Table of volume per atom and density for crystals of space group P3m1

This table gives the volume per atom and density for 17 crystals of space group P3m1. The values come from calculations with PET-MAD-S 1.6+D3(BJ), done in UPET. The mean atomic mass follows directly from the formula. No calculation is needed for it.

| crystal | volume per atom (Å³) | mean atomic mass (u) | density (g/cm³) |
|---|---|---|---|
| YAlInN3 | 11.630 | 45 | 6.5 |
| MgCd2O3 | 14.537 | 50 | 5.7 |
| SnC | 15.921 | 65 | 6.8 |
| W2Se3S | 20.004 | 106 | 8.8 |
| Mo2TeSeS2 | 20.100 | 77 | 6.4 |
| Mg4ZnHgAs4 | 20.475 | 66 | 5.4 |
| LiAg2BrCl2 | 20.507 | 62 | 5.0 |
| MgBeSe2 | 21.236 | 48 | 3.7 |
| Ga2InP3 | 21.721 | 58 | 4.4 |
| Zn2CdHgS4 | 22.159 | 72 | 5.4 |
| Sn2SeS3 | 23.778 | 69 | 4.8 |
| TiSiSn2O8 | 24.093 | 37 | 2.5 |
| Al3Ga5Se8 | 24.488 | 66 | 4.5 |
| Ga3InSe3S | 24.713 | 74 | 5.0 |
| Ca3Se2S | 24.863 | 52 | 3.5 |
| AlGaSbAs | 25.458 | 73 | 4.8 |
| Cd2SeS | 26.588 | 84 | 5.2 |

The volume per atom ranges from 11.630 Å³ for YAlInN3 to 26.588 Å³ for Cd2SeS. Crystals with a larger volume per atom mostly have a lower density. There are exceptions.

Cd2SeS and MgBeSe2 go against this tendency. The volume per atom of Cd2SeS is larger, 26.588 Å³ against 21.236 Å³. Yet its density is higher, 5.2 g/cm³ against 3.7 g/cm³. Cd2SeS is denser than MgBeSe2, although its volume per atom is larger. Its atoms are heavier on average: 84 u against 48 u. This explains the difference, since density is mean atomic mass over volume per atom. The mean volume per atom is 24.095 Å³ for the 4 crystals that contain gallium. It is 20.453 Å³ for the remaining crystals.